Point defects in crystals that contain silicon compared by defect formation energy and density of states near the Fermi level

Below are defect formation energy and density of states near the Fermi level of 13 point defects in crystals that contain silicon. None of the values is measured. They were computed in GPAW with r2SCAN.

| crystal | crystal structure | defect | defect formation energy (eV) | DOS within 0.4 eV of the Fermi level (states/eV per atom) |
|---|---|---|---|---|
| Si4Ge2SnC3 | P3m1 | Ge vacancy (3-fold site), cell of 29 atoms | −0.42 | 0.13 |
| Si5Ge3SnC3 | Cm | C vacancy (next to 3 Si), cell of 23 atoms | 0.70 | 0.13 |
| FePdSi4 | R-3m | Fe vacancy, cell of 23 atoms | 1.19 | 0.34 |
| BaSi2 | CdI2 type | Au interstitial, cell of 28 atoms | 1.54 | 0.26 |
| Si5Sn | P3m1 | H interstitial, cell of 37 atoms | 1.61 | 0.17 |
| SiGe | P3m1 | Ge vacancy (next to 4 Ge), cell of 53 atoms | 2.70 | 0.08 |
| HfSi2 | Cmcm | Hf-on-Si antisite (next to 6 Hf and 2 Si), cell of 30 atoms | 2.91 | 0.24 |
| SiGe2Sn | Pm | Si interstitial, cell of 25 atoms | 3.24 | 0.12 |
| Si4GeSn3 | P-43m | Sn interstitial, cell of 33 atoms | 3.87 | 0.27 |
| TiTaSi4 | F222 | Ti vacancy, cell of 35 atoms | 3.98 | 0.29 |
| Zr4Co7Si6 | Im-3m | Zr vacancy, cell of 33 atoms | 4.07 | 0.44 |
| Si9GeC4 | Cm | Si interstitial, cell of 43 atoms | 4.17 | 0.11 |
| PtSi | Pnma | Si-on-Pt antisite, cell of 32 atoms | 4.73 | 0.27 |

No crystal here exceeds the Zr vacancy in Zr4Co7Si6 in density of states near the Fermi level, at 0.44 states/eV per atom. None falls below the Ge vacancy in SiGe, at 0.08 states/eV per atom. There is no clear pattern between the defect formation energy and the density of states near the Fermi level in this data. Mean density of states near the Fermi level: 0.14 states/eV per atom for the 6 crystals that contain germanium, 0.29 states/eV per atom for all others. Defects are treated as neutral. The reference for exchanged atoms is the pure elements.